**Point defects in crystals that contain phosphorus: change in volume per atom and distance to the site's neighbours**

This data set lists the change in volume per atom and distance to the site's neighbours of 10 point defects in crystals that contain phosphorus, all calculated with PET-MAD-S 1.6 in UPET 0.3.1.

| crystal | crystal structure | defect | change in volume (%) | mean distance to neighbours (Å) |
|---|---|---|---|---|
| LaFe4P12 | Im-3 | 25% Al | 4.9 | 2.4729 |
| AlP | wurtzite | 6.25% Te | 2.1 | 2.6519 |
| MoP2 | Cmc2_1 | Pt-doped, cell of 36 atoms | 1.2 | 2.5743 |
| Ta2WMoP4 | Amm2 | As-doped, cell of 24 atoms | 0.9 | 2.5521 |
| GaInSbP | P3m1 | 25% Si, −2.4% biaxial strain in the (0001) plane | 0.6 | 2.4961 |
| Pb2PF | R-3m | 12.5% S | 0.2 | 2.9503 |
| Al3Ga3Sb2P4 | Pmm2 | 8.33% Ge | 0.0 | 2.4994 |
| GaAlP2 | Pm | 12.5% Zn | -0.1 | 2.3490 |
| ScP | rock salt | 25% Zr | -0.6 | 2.6570 |
| AlGa5P6 | Cm | 20% Si | -1.8 | 2.2832 |

In this table, the distance to the site's neighbours and the change in volume per atom show no clear relation to each other. Although LaFe4P12 with 25% Al and GaInSbP with 25% Si are almost equal in distance to the site's neighbours (2.4729 Å against 2.4961 Å), the change in volume per atom of LaFe4P12 with 25% Al is 4.9 % and that of GaInSbP with 25% Si is 0.6 %. Averaged over the 4 crystals that contain gallium, the change in volume per atom is -0.3 %. For the remaining crystals the mean is 1.5 %.